# Comparing mean nearest-neighbour distance and density of states near the Fermi level in crystals that contain copper

We calculated the mean nearest-neighbour distance and density of states near the Fermi level of 15 crystals that contain copper with vdW-DF-C09, using SIESTA 5.4.2. The results are shown in the table below.

```
crystal,structure,mean nearest-neighbour distance (Å),DOS within 0.2 eV of the Fermi level (states/eV per atom)
Al3Cu2Ag,Fmm2,2.5139,0.30
InCu2,P6_3/mmc,2.5805,0.19
CaAlCuSb2,P3m1,2.7088,0.08
Cu2Ir,CdI2 type,2.5427,0.69
In2Cu,I4/mcm,2.7668,0.37
CuBiS2,Amm2,2.5025,0.25
AlCu,Cmmm,2.5236,0.27
InCuAgIr,Pmmm,2.7524,0.28
In2CuAg4Pd,Pmm2,2.8125,0.32
LuCuSn,P6_3mc,2.7137,0.16
In2CuAg4Au,Pmm2,2.8581,0.30
LaCu,CsCl type,3.0755,1.03
Zn2CuO3,P3m1,1.9529,0.50
Cu3Ag3Sn2,Pmm2,2.7490,0.27
Cu5SeS4,R3m,2.2471,0.79
```

Of all the crystals in the table, LaCu has the largest mean nearest-neighbour distance, at 3.0755 Å, and Zn2CuO3 has the smallest mean nearest-neighbour distance, at 1.9529 Å. The mean nearest-neighbour distance and the density of states near the Fermi level show no clear connection in these results.